This table brings together 17 films with (11-20) faces and their ionisation energy and band gap. The numbers come from HSE06@PBE calculations run in GPAW. For the geometry, we relied on structures that had already been relaxed with PBE.

```
crystal             crystal structure                   film  ionisation energy (eV)  band gap (eV)
LiNbS2(11-20)                P6_3/mmc                  8.4 Å                    4.17           0.51
NaS(11-20)                   P6_3/mmc                  9.0 Å                    4.74           2.43
BaAg2S2(11-20)                  P-3m1                  6.6 Å                    4.76           2.14
NaLaSeO(11-20)                    R3m                 10.0 Å                    4.80           2.64
CaCN2(11-20)                     R-3m                  5.6 Å                    4.92           3.50
SnPbSeS(11-20)                    R3m                  4.3 Å                    5.14           1.95
Al4Ga6Sb5P5(11-20)                  –  9 Å, P at the surface                    5.25           0.96
Mg2AsI(11-20)                     R3m                  8.9 Å                    5.55           2.03
GaAlAs2(11-20)                   P3m1                  8.1 Å                    5.71           2.19
AlBPN(11-20)                     P3m1                  6.3 Å                    5.75           2.72
MgHgS2(11-20)                     R3m                  6.2 Å                    6.55           2.67
MgZnSeS(11-20)                   P3m1                 10.1 Å                    6.68           3.38
ZnSe(11-20)                  wurtzite                  4.0 Å                    6.76           3.65
SrCaBr4(11-20)                   R-3m                 10.4 Å                    6.78           4.81
MgZn2SeS2(11-20)                 P3m1                  7.9 Å                    6.85           3.47
YAlO3(11-20)                     R-3c                  8.0 Å                    7.66           5.51
NaInF4(11-20)                    R-3m                  3.9 Å                   10.24           6.92
```

Looking down the band gap column, the largest value belongs to NaInF4(11-20) (6.92 eV) and the smallest to LiNbS2(11-20) (0.51 eV). The band gap and the ionisation energy mostly go up together in this table: a larger band gap usually comes with a higher ionisation energy. Not every crystal fits, though. NaS(11-20) has a larger band gap than Al4Ga6Sb5P5(11-20) (2.43 eV against 0.96 eV), yet a lower ionisation energy (4.74 eV against 5.25 eV).